## Computed distance to the site's neighbours and change in volume per atom of point defects in crystals that contain oxygen

The following table holds the distance to the site's neighbours and change in volume per atom of 9 point defects in crystals that contain oxygen. All values come from calculations with RPBE in SIESTA 5.4.2.

\begin{tabular}{lrrrr}
\hline
crystal & crystal structure & defect & mean distance to neighbours (Å) & change in volume (\%) \\
\hline
Ba2Zr7O16 & R-3 & Ta-doped, cell of 25 atoms & 2.0449 & -1.329 \\
Cu2S3O12 & R-3 & Cd-doped, cell of 34 atoms & 2.3413 & 3.294 \\
Ba2SrPbO & P4/mmm & 16.7\% Zr, +3.6\% biaxial strain in the (001) plane & 2.0840 & -0.269 \\
Na6PbO5 & I4mm & 5.56\% Cd & 2.2463 & 1.802 \\
LiAuO & I4/mmm & 25\% Pb & 2.5900 & 16.143 \\
BaSnO3 & cubic perovskite & 12.5\% K & 3.0800 & 0.030 \\
Zr3HfO8 & Pmm2 & Bi-doped, cell of 24 atoms & 2.2755 & 3.678 \\
CrO2 & rutile & 12.5\% Fe & 1.9218 & -0.495 \\
SnO2 & P4\_2/mnm & V-doped, cell of 24 atoms & 1.9902 & -2.804 \\
\hline
\end{tabular}

The largest value of the distance to the site's neighbours belongs to BaSnO3 with 12.5% K (3.0800 Å) and the smallest to CrO2 with 12.5% Fe (1.9218 Å). Sorting by change in volume per atom, we find that the distance to the site's neighbours mostly rises along with it. Bi-doped Zr3HfO8 departs from this tendency. Its change in volume per atom is larger than that of BaSnO3 with 12.5% K (3.678 % against 0.030 %), but its distance to the site's neighbours is smaller (2.2755 Å against 3.0800 Å).